Survey of films with (100) faces that contain boron with respect to density of states near the Fermi level and work function

Listed below are 11 films with (100) faces that contain boron together with their density of states near the Fermi level and work function. Each value is the result of a PBE calculation performed in SIESTA. The geometries were taken from an earlier relaxation carried out with PBEsol.

| crystal | crystal structure | film | DOS within 0.2 eV of the Fermi level (states/eV per atom) | work function (eV) |
|---|---|---|---|---|
| LaNiBP(100) | P4/nmm | 8.1 Å | 0.42 | 3.21 |
| Ti3MnB2C2(100) | – | 9 Å, Mn at the surface | 0.68 | 4.10 |
| LuNi2B2C(100) | I4/mmm | 5.1 Å | 0.52 | 3.96 |
| Ti2BC(100) | – | 9 Å, Ti at the surface | 0.35 | 2.72 |
| ZrTi3B2C2(100) | – | 9 Å, Zr at the surface | 0.38 | 2.33 |
| CoNiB2(100) | P2_1/m | 11.1 Å | 0.60 | 4.90 |
| ScTaB2(100) | Pmn2_1 | 4.7 Å | 0.54 | 3.26 |
| Ta9Ga4B2(100) | – | 10 Å, B at the surface | 0.68 | 3.81 |
| YNi2B2C(100) | I4/mmm | 3.5 Å | 0.53 | 4.03 |
| FeCoB2(100) | Pmn2_1 | 9.0 Å | 0.58 | 4.85 |
| HfTi3B2C2(100) | – | 9 Å, Hf at the surface | 0.38 | 2.59 |

- Of the crystals in the table, CoNiB2(100) has the largest work function at 4.90 eV, and ZrTi3B2C2(100) the smallest at 2.33 eV.
- As a rule, the crystals whose density of states near the Fermi level is higher are also those whose work function is larger. The tendency is not without exceptions.
- The tendency does not hold for Ta9Ga4B2(100) and FeCoB2(100): with 0.68 states/eV per atom the density of states near the Fermi level of Ta9Ga4B2(100) is higher than the 0.58 states/eV per atom of FeCoB2(100), while the work function of Ta9Ga4B2(100), 3.81 eV, is smaller than that of FeCoB2(100), 4.85 eV.